The following table gives the elastic constant C33 and volume per atom of 13 crystals that contain palladium. Every value in it was calculated with PET-OMat-S in UPET 0.3.1.

| crystal | structure | C33 (GPa) | volume per atom (Å³) |
|---|---|---|---|
| PdPtTe2 | P-3m1 | 131 | 22.186 |
| Au3Pd4Sn2 | P-3m1 | 141 | 20.838 |
| Mg6AuPd | P4/mmm | 66 | 19.000 |
| HgPd | P4/mmm | 137 | 18.104 |
| Hf2CoPd3Si4 | P-4m2 | 284 | 15.199 |
| CoPdRuSi6 | P3m1 | 200 | 14.712 |
| Ni4AgPdSn2 | R3m | 220 | 14.667 |
| MnFePd2 | P4/mmm | 179 | 14.401 |
| Co4PdPt | R-3m | 256 | 13.676 |
| Mn2Ni3Pd3 | P4mm | 192 | 13.222 |
| MnFe3Co2Pd2 | P4mm | 223 | 12.903 |
| Ni9PdPt2 | P4/mmm | 273 | 12.074 |
| Fe3Pd | P-6m2 | 361 | 11.588 |

If we sort the table by volume per atom, Fe3Pd comes at one end with 11.588 Å³ and PdPtTe2 at the other with 22.186 Å³. On the whole, crystals with a higher elastic constant C33 have a smaller volume per atom, though the rule is not strict. Not every pair fits. For Hf2CoPd3Si4 and Mn2Ni3Pd3 the elastic constant C33 is 284 GPa and 192 GPa, the volume per atom 15.199 Å³ and 13.222 Å³, so Hf2CoPd3Si4 has the larger volume per atom in spite of its higher elastic constant C33. The 3 crystals that contain iron have a mean volume per atom of 12.964 Å³, the others one of 16.368 Å³.